# Calculated density and volume per atom of crystals of space group R-3m that contain nickel

In this table you will find 7 crystals of space group R-3m that contain nickel. I computed their density and volume per atom with PET-OMAD-S, running UPET.

```
crystal    density (g/cm³)  volume per atom (Å³)
Co3NiSi8              5.06                12.576
Ti3Ni                 5.67                14.808
Y2NiRu3               8.99                16.617
In2Ni3                9.06                14.876
Ni3Pb2Se2             9.74                18.223
NiAg                 10.22                13.532
NiRu                 11.01                12.044
```

If we sort the table by volume per atom, NiRu comes at one end with 12.044 Å³ and Ni3Pb2Se2 at the other with 18.223 Å³. In this set, the volume per atom and the density appear to vary independently of each other.

To get the density, I divide the mean atomic mass (in u) by the volume per atom (in Å³) and multiply by 1.6605, which gives g/cm³. The volume per atom hardly separates Ti3Ni from In2Ni3, at 14.808 Å³ and 14.876 Å³, while the density does, at 5.67 g/cm³ and 9.06 g/cm³.